For this report I calculated the density and mean nearest-neighbour distance of 17 crystals of space group Cm that contain boron with SevenNet-l3i5, using SevenNet 0.13.0, and the results are collected in the table. I added the mean atomic mass for comparison. It is taken from the formula and is not an output of the calculations.

| crystal | mean atomic mass (u) | density (g/cm³) | mean nearest-neighbour distance (Å) |
|---|---|---|---|
| AlInBSb3 | 86.32 | 5.2 | 2.4623 |
| InB4Sb5 | 76.69 | 6.1 | 2.3305 |
| Al2GaBAs4 | 54.27 | 4.3 | 2.2930 |
| Al2GaBP4 | 32.30 | 3.0 | 2.1546 |
| MnCoPt2B2 | 87.61 | 13.3 | 2.0523 |
| TaV3B4 | 47.13 | 8.0 | 2.0340 |
| La4B2N3O2 | 59.21 | 6.7 | 1.9446 |
| La4B2N2O3 | 59.39 | 6.8 | 1.9370 |
| La4B2NO4 | 59.57 | 6.8 | 1.9304 |
| In5BN6 | 55.75 | 6.6 | 1.9187 |
| AlIn2BN4 | 40.43 | 5.7 | 1.8150 |
| AlIn3B2N6 | 39.76 | 5.8 | 1.7544 |
| Al2GaBN4 | 23.82 | 4.1 | 1.7497 |
| Al2GaB2N5 | 21.53 | 4.1 | 1.6980 |
| AlBN2 | 16.45 | 3.0 | 1.5960 |
| B6PN5 | 13.82 | 3.4 | 1.5892 |
| ScB3N4 | 16.68 | 3.3 | 1.5544 |

In general I found that a larger mean nearest-neighbour distance goes together with a higher mean atomic mass, but not in every case. I noticed at least one case that does not fit. With 2.1546 Å, the mean nearest-neighbour distance of Al2GaBP4 is larger than the 1.9304 Å of La4B2NO4, but the mean atomic mass of Al2GaBP4 is lower, at 32.30 u against 59.57 u. Likewise, Al2GaBAs4 has a larger mean nearest-neighbour distance than La4B2N2O3 (2.2930 Å and 1.9370 Å), while the mean atomic mass I calculated for Al2GaBAs4, 54.27 u, is lower than the 59.39 u I got for La4B2N2O3. I found that MnCoPt2B2 and TaV3B4 are very close in mean nearest-neighbour distance, with 2.0523 Å and 2.0340 Å, while the mean atomic mass is 87.61 u for the first and 47.13 u for the second. I found the largest mean nearest-neighbour distance for AlInBSb3, at 2.4623 Å, while the smallest belongs to ScB3N4, at 1.5544 Å.